Distance to the site's neighbours and change in volume per atom of point defects in crystals that contain selenium

The table lists the calculated distance to the site's neighbours and change in volume per atom of 12 point defects in crystals that contain selenium, obtained with r2SCAN in VASP.

| crystal | crystal structure | defect | mean distance to neighbours (Å) | change in volume (%) |
|---|---|---|---|---|
| Hg3Te2Se | I-4m2 | As-doped, cell of 30 atoms | 2.5878 | -0.6 |
| ZnCd3Se4 | P3m1 | 25% As | 2.6568 | -1.3 |
| Sn4PbSe5 | I4/mmm | 10% Cl | 3.1110 | 1.2 |
| Cd3Hg2Te3Se2 | R3m | Bi-doped, cell of 30 atoms | 2.8335 | 0.3 |
| Pb4Te3Se | P4/mmm | 8.33% Sb | 3.1955 | -0.6 |
| GaCuSe2 | I-42d | 10% Si | 2.4381 | 0.4 |
| Pb4TeSe2S | Pmmm | As-doped, cell of 32 atoms | 2.9964 | -0.2 |
| Mg2Cd4TeSe5 | P3m1 | Al-doped, cell of 48 atoms | 2.5395 | 0.1 |
| Zn3Te2Se | P3m1 | 5.56% Ga | 2.7299 | 1.0 |
| GaInSe2 | P4/mmm | As-doped, cell of 32 atoms | 2.7650 | -0.9 |
| MgPbTeSe | R3m | 14.3% Au | 2.9285 | -0.6 |
| ZnCdSeS | P3m1 | Br-doped, cell of 36 atoms | 2.7767 | 1.4 |

Br-doped ZnCdSeS has the largest change in volume per atom in the table, at 1.4 %, and ZnCd3Se4 with 25% As the smallest, at -1.3 %. Distance to the site's neighbours and change in volume per atom are not clearly related in these crystals. The distance to the site's neighbours of As-doped GaInSe2 (2.7650 Å) is close to that of Br-doped ZnCdSeS (2.7767 Å), while the change in volume per atom is -0.9 % and 1.4 % respectively.